# Calculated elastic constant C44, minimum optical phonon frequency and lattice parameter a of crystals of space group P4/nmm that contain antimony

This table holds calculated elastic constant C44, minimum optical phonon frequency and lattice parameter a for 8 crystals of space group P4/nmm that contain antimony. The method is PBEsol, the program VASP 6.6.1.

| crystal | C44 (GPa) | min. optical phonon at Γ (cm⁻¹) | a (Å) |
|---|---|---|---|
| NaPbSb | 0 | 29 | 5.0362 |
| CsMgSb | 8 | 52 | 4.9043 |
| CsCdSb | 6 | 26 | 4.8958 |
| RbMgSb | 10 | 62 | 4.8533 |
| KMgSb | 11 | 75 | 4.7861 |
| InAuSb | 9 | 49 | 4.7037 |
| NaCdSb | 11 | 25 | 4.5938 |
| LaAuSb2 | 35 | 39 | 4.4209 |

As a rule, where the elastic constant C44 is higher, the lattice parameter a is smaller. Against this tendency, CsMgSb has a higher elastic constant C44 than CsCdSb (8 GPa against 6 GPa) and yet a larger lattice parameter a (4.9043 Å against 4.8958 Å). The series KMgSb 11 GPa, RbMgSb 10 GPa, CsMgSb 8 GPa replaces one element by the next in its group, and each step lowers the elastic constant C44.